### Electron affinity and ionisation energy of films with (100) faces

The table below lists the electron affinity and ionisation energy of 12 films with (100) faces, all calculated with PBE in GPAW 26.7.0. The crystal structures used here had already been relaxed with r2SCAN, which is a different method.

```
crystal,crystal structure,film,electron affinity (eV),ionisation energy (eV)
MgSb2O6(100),P4_2/mnm,4.7 Å,6.1,8.0
SnO2(100),Pbcn,4.7 Å,6.3,7.7
SiGeO4(100),P2_1,13.0 Å,5.1,6.5
CdHgS2(100),Pmn2_1,6.3 Å,4.2,5.9
HfSnO4(100),C2/m,15.8 Å,4.1,5.8
SrBiIO2(100),Cmcm,8.8 Å,4.5,5.4
HfSi4C5(100),I-4,10.6 Å,5.0,5.1
HfO2(100),P4_2/nmc,8.9 Å,1.8,5.0
ZrSiSe(100),P4/nmm,7.2 Å,4.6,4.7
Si2Ge(100),Imm2,"7.8 Å, H-capped",3.3,4.5
KMgBi(100),P4/nmm,12.2 Å,3.1,3.5
RbO(100),Immm,12.5 Å,1.0,1.9
```

The electron affinity ranges from 1.0 eV for RbO(100) up to 6.3 eV for SnO2(100). In most cases, a crystal whose electron affinity is larger also has a higher ionisation energy. Not every pair follows this. The ionisation energy of HfSi4C5(100) (5.1 eV) is lower than that of CdHgS2(100) (5.9 eV), even though HfSi4C5(100) has a larger electron affinity, 5.0 eV against 4.2 eV. Comparing ZrSiSe(100) with HfSnO4(100) gives another counter-example. Of the two, ZrSiSe(100) has the larger electron affinity, 4.6 eV rather than 4.1 eV, and yet the ionisation energy of ZrSiSe(100), 4.7 eV, is lower than the 5.8 eV found for HfSnO4(100).